# Maximum atomic spin moment, maximum shift of a host atom and outward shift of the neighbours for a set of point defects in crystals that contain vanadium

This table contains the maximum atomic spin moment, maximum shift of a host atom and outward shift of the neighbours of 15 point defects in crystals that contain vanadium. All values were obtained from calculations with PBE+D3(BJ) in the unnamed plane-wave code.

| crystal | crystal structure | defect | max. spin moment of an atom (μB) | max. shift of a host atom (Å) | mean outward shift of neighbours (Å) |
|---|---|---|---|---|---|
| VBiP2Br2 | Pm | Br vacancy (2-fold site), cell of 23 atoms | 0.87 | 0.44 | 0.27 |
| VBrCl | Cm | Br vacancy, cell of 35 atoms | 2.42 | 0.15 | -0.07 |
| VGaTe4 | P2/m | V vacancy, cell of 23 atoms | 1.30 | 0.27 | 0.01 |
| VWSe2S2 | P3m1 | W vacancy, cell of 23 atoms | 0.60 | 0.11 | -0.01 |
| V2TeSeS2 | P3m1 | V vacancy (next to 6 S), cell of 35 atoms | 0.74 | 0.45 | -0.01 |
| VWMo2S8 | Imm2 | S vacancy (site 2 of 4), cell of 23 atoms | 0.37 | 0.16 | 0.07 |
| ScVSe2S2 | P3m1 | S vacancy (next to 3 Sc), cell of 23 atoms | 0.76 | 0.43 | 0.19 |
| Nb3VSe8 | P3m1 | V-on-Nb antisite (site 3 of 3), cell of 36 atoms | 1.00 | 0.07 | -0.07 |
| VWSeS3 | P3m1 | Se vacancy, cell of 23 atoms | 0.64 | 0.07 | -0.05 |
| HfVS4 | C2/m | S vacancy (next to 2 Hf and 1 V), cell of 35 atoms | 1.27 | 0.39 | 0.32 |
| VMoS4 | P-3m1 | S vacancy (site 4 of 4), cell of 47 atoms | 0.64 | 0.04 | -0.02 |
| NbVSnS6 | Cm | S vacancy (next to 2 Nb and 1 Sn), cell of 26 atoms | 0.92 | 0.33 | 0.28 |
| VSeS | P-6m2 | Se vacancy (site 2 of 2), cell of 35 atoms | 0.67 | 1.57 | 0.45 |
| NbVW2S8 | Pmm2 | S vacancy (site 3 of 4), cell of 23 atoms | 0.62 | 0.05 | -0.03 |
| VSe2 | CdI2 type | V vacancy, +1.5% biaxial strain in the (0001) plane, cell of 23 atoms | 0.59 | 0.09 | -0.07 |

A tendency can be observed for the outward shift of the neighbours to be larger in crystals whose maximum shift of a host atom is larger, though not without exceptions. The Br vacancy in VBrCl departs from this tendency: its maximum shift of a host atom is larger than that of the S vacancy in VMoS4 (0.15 Å against 0.04 Å), yet its outward shift of the neighbours is smaller (-0.07 Å against -0.02 Å). Another case of this kind concerns the V vacancy in V2TeSeS2 and the S vacancy in NbVSnS6. Of the two, the V vacancy in V2TeSeS2 has the larger maximum shift of a host atom, 0.45 Å as opposed to 0.33 Å, whereas its outward shift of the neighbours is smaller: -0.01 Å against 0.28 Å for the S vacancy in NbVSnS6.